The table below lists the electron affinity, band gap and ionisation energy of 18 films that contain oxygen, all calculated with PBEsol in VASP 6.6.1.

<table>
<tr><th>crystal</th><th>crystal structure</th><th>film</th><th>electron affinity (eV)</th><th>band gap (eV)</th><th>ionisation energy (eV)</th></tr>
<tr><td>Ti2SO3(101)</td><td>–</td><td>10 Å, S at the surface</td><td>5.7</td><td>1.518</td><td>7.198</td></tr>
<tr><td>Ta2O5(001)</td><td>C2/c</td><td>5.4 Å</td><td>4.9</td><td>2.616</td><td>7.504</td></tr>
<tr><td>Ga2O3(100)</td><td>–</td><td>12 Å, Ga at the surface</td><td>4.9</td><td>2.195</td><td>7.072</td></tr>
<tr><td>HfTiO4(110)</td><td>I4_1md</td><td>9.4 Å</td><td>4.7</td><td>2.931</td><td>7.597</td></tr>
<tr><td>In2O3(0001)</td><td>R-3c</td><td>4.9 Å</td><td>4.4</td><td>1.209</td><td>5.654</td></tr>
<tr><td>Zr3Ti2O10(100)</td><td>–</td><td>9 Å, Ti at the surface</td><td>4.3</td><td>1.669</td><td>5.967</td></tr>
<tr><td>Ti2N2O(010)</td><td>Cc</td><td>5.1 Å</td><td>4.2</td><td>1.727</td><td>5.955</td></tr>
<tr><td>LiInO2(001)</td><td>I4_1/amd</td><td>9.3 Å</td><td>4.2</td><td>1.109</td><td>5.312</td></tr>
<tr><td>KLaTi2O6(100)</td><td>I-42m</td><td>10.9 Å</td><td>3.8</td><td>2.401</td><td>6.213</td></tr>
<tr><td>SrMg4PbC2O2(11-20)</td><td>–</td><td>8 Å, Pb at the surface</td><td>3.4</td><td>0.513</td><td>3.930</td></tr>
<tr><td>PbCO3(010)</td><td>–</td><td>8 Å, O at the surface</td><td>3.3</td><td>3.543</td><td>6.851</td></tr>
<tr><td>Li2ScInO4(100)</td><td>I-4m2</td><td>6.4 Å</td><td>2.7</td><td>2.591</td><td>5.319</td></tr>
<tr><td>Bi2O3(010)</td><td>P2_1/c</td><td>8.1 Å</td><td>2.7</td><td>2.410</td><td>5.095</td></tr>
<tr><td>Li3Al2GaO6(010)</td><td>C2/m</td><td>8.5 Å</td><td>2.7</td><td>3.401</td><td>6.079</td></tr>
<tr><td>SrZrO3(001)</td><td>Pnma</td><td>11.5 Å</td><td>2.1</td><td>3.762</td><td>5.832</td></tr>
<tr><td>Li4SiGeO6(010)</td><td>Cm</td><td>14.2 Å</td><td>1.9</td><td>4.138</td><td>6.039</td></tr>
<tr><td>CsInO2(11-20)</td><td>P6_3/mmc</td><td>8.5 Å</td><td>1.8</td><td>1.611</td><td>3.455</td></tr>
<tr><td>Cs2O(11-20)</td><td>R-3m</td><td>10.3 Å</td><td>1.4</td><td>0.830</td><td>2.269</td></tr>
</table>

The electron affinity ranges from 1.4 eV for Cs2O(11-20) up to 5.7 eV for Ti2SO3(101). As a rule, though not without exceptions, a larger electron affinity goes together with a higher ionisation energy in this table. In2O3(0001) and PbCO3(010) go against this tendency. In2O3(0001) has the larger electron affinity (4.4 eV against 3.3 eV), yet its ionisation energy is lower: 5.654 eV against 6.851 eV. Among the crystals, 5 contain titanium. Their mean electron affinity is 4.5 eV, against 3.1 eV for the others.